A comparison of maximum atomic spin moment and gap between filled and empty levels among point defects in crystals that contain germanium

The table below lists the maximum atomic spin moment and gap between filled and empty levels of 8 point defects in crystals that contain germanium, calculated with HSEsol in the unnamed code. All calculations start from structures previously relaxed with PBEsol.

```
crystal,crystal structure,defect,max. spin moment of an atom (μB),gap between filled and empty levels (eV)
Li4Cd2SiGeO8,Pm,"Cd vacancy (site 1 of 2), cell of 31 atoms",0.5,0.53
Mg4Si2GeSnN8,P1,"Mg vacancy (site 2 of 4), cell of 31 atoms",0.5,0.25
ZrHfTiGeO8,I-4,"Nb-doped, cell of 48 atoms",0.6,1.89
GeSn3O8,Cmmm,"Sn vacancy (site 1 of 2), cell of 47 atoms",0.6,0.00
SiGe5N8,Cc,"Ge vacancy (site 3 of 5), cell of 27 atoms",0.7,1.08
SiGeSn2O8,P2/m,"Sn vacancy, cell of 47 atoms",0.7,0.29
YNbGe2O8,I-4,"Ge vacancy (site 1 of 2), cell of 23 atoms",0.7,2.41
TiPtGe,half-Heusler,"Ti interstitial, cell of 49 atoms",1.3,0.00
```

We see no consistent pattern linking maximum atomic spin moment to gap between filled and empty levels among these crystals.